## Calculated band gap, effective hole mass and lattice parameter a in crystals of space group Fm-3m that contain bromine

Calculated band gap, effective hole mass and lattice parameter a are given here for 14 crystals of space group Fm-3m that contain bromine. The method is r2SCAN, and the program is VASP.

| crystal | band gap (eV) | hole mass (mₑ) | a (Å) |
|---|---|---|---|
| Li6VBr8 | 2.4 | 6.3 | 10.9084 |
| Cs2NaBiBr6 | 3.5 | 2.0 | 11.4528 |
| Cs2TeBr6 | 2.2 | 1.7 | 11.0604 |
| Rb2TeBr6 | 2.1 | 1.6 | 10.8628 |
| K2TeBr6 | 2.1 | 1.5 | 10.7589 |
| Na2TeBr6 | 2.0 | 1.4 | 10.6296 |
| Cs2RbAsBr6 | 3.2 | 1.1 | 11.7147 |
| Ag2SeBr6 | 1.5 | 1.0 | 10.0728 |
| CsTlBr3 | 0.6 | 0.5 | 11.6914 |
| Cs2CuBiBr6 | 0.9 | 0.4 | 11.0484 |
| Cs2AgBiBr6 | 1.7 | 0.4 | 11.3411 |
| K2AgSbBr6 | 1.0 | 0.3 | 11.1298 |
| Li2AgSbBr6 | 1.0 | 0.3 | 11.0679 |
| TiSnBr6 | 1.5 | 0.3 | 10.8589 |

The table shows a tendency. As the effective hole mass grows, the band gap mostly grows as well. Compare CsTlBr3 with TiSnBr6. The effective hole mass of CsTlBr3 is larger: 0.5 mₑ against 0.3 mₑ. The band gap of CsTlBr3 is smaller: 0.6 eV against 1.5 eV. The band gap ranges from 0.6 eV for CsTlBr3 to 3.5 eV for Cs2NaBiBr6. Averaged over the 4 crystals that contain silver, the band gap is 1.3 eV. Averaged over the others, it is 2.0 eV.